Below are 7 crystals that contain oxygen, each with its volume per atom and net spin moment per atom as calculated with AM05 in SIESTA 5.4.2.

| crystal | structure | volume per atom (Å³) | net moment per atom (μB) |
|---|---|---|---|
| GeNi2O4 | I-42m | 12.61 | 0.571 |
| V3SnO8 | Immm | 10.38 | 0.250 |
| Ba2NiMoO6 | Fm-3m | 12.87 | 0.200 |
| Sr2HfRuO6 | I4/m | 12.77 | 0.200 |
| NbCrS2O10 | P4 | 11.22 | 0.185 |
| K2LiOs2O6 | R-3 | 13.84 | 0.087 |
| TiAlBi2O6 | Amm2 | 11.67 | 0.000 |

Of all entries, K2LiOs2O6 reaches the largest volume per atom (13.84 Å³), while V3SnO8 shows the smallest (10.38 Å³). Sorting by net spin moment per atom leaves the volume per atom without a recognizable pattern.